For 11 crystals of space group Imm2 that contain nitrogen we have calculated the density and volume per atom with LDA, using VASP, and the results are collected in the following table. Unlike the other columns, the mean atomic mass is not calculated but follows from the formula alone.

```
crystal   mean atomic mass (u)  density (g/cm³)  volume per atom (Å³)
B3PN2                    15.24            3.370                 7.508
Al2GaN3                  27.62            4.345                10.554
Si3Ge3N8                 29.59            5.490                 8.949
GdScAlN3                 45.20            6.572                11.420
LuScAlN3                 48.15            7.424                10.770
Zr3MoN2                  66.27            7.482                14.708
Cr3MoN2                  46.66            7.839                 9.884
WMo3N4                   65.96           11.136                 9.836
WMo3N2                   83.28           11.771                11.748
ZrHf3N4                  85.34           12.600                11.247
Hf3MoN2                 109.91           12.925                14.120
```

The volume per atom spans a range from 7.508 Å³ for B3PN2 up to 14.708 Å³ for Zr3MoN2. On the whole, the mean atomic mass is higher where the volume per atom is larger. This is a tendency, not a strict law. One departure from the rule is found in GdScAlN3, whose volume per atom of 11.420 Å³ is larger than the 9.836 Å³ of WMo3N4, while its mean atomic mass of 45.20 u is lower than the 65.96 u of WMo3N4. For GdScAlN3 the volume per atom is 11.420 Å³, for ZrHf3N4 it is 11.247 Å³, hardly different. The mean atomic mass of the two, 45.20 u and 85.34 u, differs clearly. Taking the 5 crystals that contain molybdenum on their own, we find a mean volume per atom of 12.059 Å³. For the remaining crystals the mean is 10.075 Å³.